Calculated values of the change in volume per atom, density of states near the Fermi level and distance to the site's neighbours follow for 9 point defects in crystals that contain silicon. The method is PBEsol, and the program is VASP.

```
crystal,crystal structure,defect,change in volume (%),DOS within 0.4 eV of the Fermi level (states/eV per atom),mean distance to neighbours (Å)
Si7C,P-43m,"N-doped, cell of 32 atoms",-1.90,0.143,1.78
NiSi2,Immm,"Zn-doped, +2% biaxial strain in the (110) plane, cell of 24 atoms",-0.12,0.261,2.42
TaIrSi,Pnma,"Pd-doped, cell of 24 atoms",0.11,0.336,2.43
SrSi2,I4_1/amd,"K-doped, cell of 30 atoms",0.33,0.317,3.29
TaWSi4,C2/m,25% Nb,0.97,0.249,2.66
LaCeFe2Si2,P4mm,"Ba-doped, cell of 24 atoms",2.53,1.345,3.29
TaSiC2,P3m1,6.25% P,2.73,0.258,2.28
NiSi,P2_13,25% Ge,3.38,0.382,2.44
Si2C,P-3m1,"As-doped, cell of 24 atoms",3.87,0.226,2.34
```

Crystals with a larger distance to the site's neighbours mostly have a higher density of states near the Fermi level as well. Compare K-doped SrSi2 with NiSi with 25% Ge: the distance to the site's neighbours is 3.29 Å and 2.44 Å, so K-doped SrSi2 has the larger distance to the site's neighbours. The density of states near the Fermi level of K-doped SrSi2 (0.317 states/eV per atom) is nevertheless lower than that of NiSi with 25% Ge (0.382 states/eV per atom). TaWSi4 with 25% Nb and Zn-doped NiSi2 deviate too: the larger distance to the site's neighbours belongs to TaWSi4 with 25% Nb (2.66 Å, against 2.42 Å for Zn-doped NiSi2), but so does the lower density of states near the Fermi level (0.249 states/eV per atom, against 0.261 states/eV per atom).